The table lists the effective electron mass, density and mean nearest-neighbour distance of 11 crystals of space group P3m1, calculated with GFN1-xTB in tblite. The mean atomic mass is not a calculated result. It follows from the formula.

```
crystal    electron mass (mₑ)  density (g/cm³)  mean nearest-neighbour distance (Å)  mean atomic mass (u)
Cu2BrCl                   0.4             4.45                               2.4232                    61
CuAgBr2                   0.5             4.96                               2.5598                    83
W4SeS7                    0.6             8.33                               2.4258                    87
Si7PbC8                   0.7             4.34                               1.9428                    31
CuAgCl2                   0.7             4.25                               2.4286                    61
WMo3TeS7                  0.8             6.45                               2.4662                    69
W3MoSe2S6                 0.9             7.88                               2.4432                    83
W2Mo2TeS7                 0.9             7.25                               2.4548                    76
W3MoSe4S4                 1.0             8.40                               2.4693                    91
AlB3N4                    2.1             3.31                               1.5962                    14
HfSi4GeC6                 3.8             4.93                               1.9482                    36
```

Sorting by the effective electron mass does not give any clear pattern in the mean atomic mass. The largest effective electron mass belongs to HfSi4GeC6 (3.8 mₑ), the smallest effective electron mass to Cu2BrCl (0.4 mₑ). The calculations leave open whether each of these crystals can be made. Some have so far only been described on paper.